Table of surface energy and mean nearest-neighbour distance for films that contain vanadium

The surface energy and mean nearest-neighbour distance in this table were calculated for 9 films that contain vanadium with PET-OMAD-S. The calculations were run in UPET.

<table>
<tr><th>crystal</th><th>crystal structure</th><th>film</th><th>surface energy (J/m²)</th><th>mean nearest-neighbour distance (Å)</th></tr>
<tr><td>Ti2VCN2(10-10)</td><td>P-3m1</td><td>10.4 Å</td><td>3.1</td><td>1.988</td></tr>
<tr><td>TiTa2VC4(010)</td><td>C2/m</td><td>6.1 Å</td><td>3.6</td><td>2.025</td></tr>
<tr><td>VN(11-20)</td><td>WC type</td><td>8.2 Å</td><td>3.4</td><td>1.971</td></tr>
<tr><td>Zr2VN3(10-10)</td><td>P-3m1</td><td>5.4 Å</td><td>2.4</td><td>2.015</td></tr>
<tr><td>Li2VO2F(100)</td><td>C2/m</td><td>8.8 Å</td><td>1.9</td><td>1.905</td></tr>
<tr><td>Hf2V2CN3(010)</td><td>C2/m</td><td>7.7 Å</td><td>2.6</td><td>2.018</td></tr>
<tr><td>V2C(11-20)</td><td>CdI2 type</td><td>4.3 Å</td><td>3.5</td><td>1.943</td></tr>
<tr><td>NbV2Si6(001)</td><td>C222</td><td>12.9 Å</td><td>2.2</td><td>2.475</td></tr>
<tr><td>ScVNO(11-20)</td><td>R3m</td><td>4.5 Å</td><td>2.0</td><td>1.984</td></tr>
</table>

Among these crystals, NbV2Si6(001) has the largest mean nearest-neighbour distance, at 2.475 Å, and Li2VO2F(100) the smallest, at 1.905 Å. For the crystals listed, the surface energy and the mean nearest-neighbour distance appear to be unrelated in any clear way.